Summary of calculated band gap, electron affinity and ionisation energy in films with (11-20) faces

Below are 9 films with (11-20) faces with their band gap, electron affinity and ionisation energy, each calculated with r2SCAN using GPAW 26.7.0. Structure relaxation had been done separately, with PBE.

| crystal | crystal structure | film | band gap (eV) | electron affinity (eV) | ionisation energy (eV) |
|---|---|---|---|---|---|
| LiCuCl2(11-20) | P3m1 | 7.8 Å | 2.8 | 2.68 | 5.4 |
| Al2BiAs(11-20) | R3m | 8.6 Å | 1.0 | 3.93 | 4.9 |
| Al2GaAsP2(11-20) | P3m1 | 7.9 Å | 1.6 | 4.17 | 5.7 |
| In2B2SbP3(11-20) | – | 7 Å, Sb at the surface | 0.6 | 4.26 | 4.8 |
| AlGaB2N4(11-20) | P3m1 | 7.2 Å | 2.4 | 2.81 | 5.2 |
| CaCuP(11-20) | P6_3/mmc | 6.1 Å | 0.8 | 3.49 | 4.2 |
| LiGaS2(11-20) | R3m | 9.0 Å | 2.2 | 3.99 | 6.2 |
| GeTe(11-20) | – | 13 Å, Ge at the surface | 0.8 | 4.10 | 4.9 |
| GaIn2As2P(11-20) | P3m1 | 6.3 Å | 0.8 | 4.50 | 5.3 |

Crystals with a larger band gap mostly have a higher ionisation energy as well, though the trend is not strict. The trend does not hold for LiCuCl2(11-20) and LiGaS2(11-20). With 2.8 eV against 2.2 eV, LiCuCl2(11-20) has the larger band gap, and still its ionisation energy, at 5.4 eV, is lower than that of LiGaS2(11-20), at 6.2 eV.